Table of crystals that contain cadmium with their bulk modulus, transverse speed of sound and volume per atom

The table below lists the bulk modulus, transverse speed of sound and volume per atom of 10 crystals that contain cadmium, all calculated with MACE-MPA-0 in MACE 0.3.16.

| crystal | bulk modulus (GPa) | transverse speed of sound (km/s) | volume per atom (Å³) |
|---|---|---|---|
| CdAs2O6 (P-31m) | 132.3 | 3.3 | 11.69 |
| In2Cd2O5 (P6_3/mmc) | 116.5 | 2.0 | 15.34 |
| MgCdCu2O4 (Pm) | 105.5 | 2.1 | 12.99 |
| Mg2Zn3CdS6 (P31m) | 61.1 | 2.6 | 22.16 |
| AlCd2Cu (Pm) | 57.9 | 1.5 | 18.61 |
| Mg3Zn2CdSe6 (P3m1) | 47.7 | 2.1 | 26.51 |
| Zn2Cd2TeS3 (P3m1) | 46.5 | 1.8 | 25.31 |
| Mg3Cd3Se5S (P31m) | 43.7 | 1.9 | 28.09 |
| Mg3Zn4CdTe8 (Pm) | 39.6 | 1.8 | 32.55 |
| ZnCd4Te5 (Imm2) | 35.5 | 1.6 | 35.26 |

Of all the crystals listed, CdAs2O6 has the highest bulk modulus and ZnCd4Te5 the lowest bulk modulus: 132.3 GPa and 35.5 GPa, respectively. Broadly, the crystals with a larger volume per atom are the ones with a lower bulk modulus, though there are exceptions. In2Cd2O5 and MgCdCu2O4 go against it. The volume per atom of In2Cd2O5 is larger than that of MgCdCu2O4 (15.34 Å³ and 12.99 Å³), but the bulk modulus of In2Cd2O5 is higher: 116.5 GPa compared with 105.5 GPa. Averaged over the 3 crystals that contain oxygen, the bulk modulus is 118.1 GPa, compared with 47.4 GPa for the others.